Listed below are 12 crystals that contain oxygen together with their formation energy and volume per atom, each obtained from a PBEsol calculation in the unnamed plane-wave code.

<table>
<tr><th>crystal</th><th>formation energy (eV/atom)</th><th>volume per atom (Å³)</th></tr>
<tr><td>BaSr3Nb2Al2O12 (I4mm)</td><td>-3.0350</td><td>12.1</td></tr>
<tr><td>Sr2NbInO6 (P4/mmm)</td><td>-2.5980</td><td>13.6</td></tr>
<tr><td>CdPbO3 (R-3)</td><td>-1.0013</td><td>13.9</td></tr>
<tr><td>LaGaO3 (C2/m)</td><td>-2.6754</td><td>14.8</td></tr>
<tr><td>Cu8Se3O (F-43m)</td><td>0.1514</td><td>20.0</td></tr>
<tr><td>SrCaMg2O8 (P-1)</td><td>-1.8335</td><td>11.4</td></tr>
<tr><td>ZnCdO2 (R-3m)</td><td>-1.1776</td><td>11.2</td></tr>
<tr><td>Ba2Al3GaO8 (P3)</td><td>-2.8705</td><td>15.0</td></tr>
<tr><td>ZnSi2GeO7 (C2)</td><td>-2.2529</td><td>10.3</td></tr>
<tr><td>Ba2Nb3PbO9 (P4/mmm)</td><td>-2.6575</td><td>13.4</td></tr>
<tr><td>Li2SO4 (P2_1/c)</td><td>-1.9872</td><td>11.8</td></tr>
<tr><td>BaSrIrO4 (I4mm)</td><td>-2.0115</td><td>14.2</td></tr>
</table>

No clear relationship between the volume per atom and the formation energy emerges from this table. These results do not establish that all the crystals listed can be made, and some of them exist only on paper.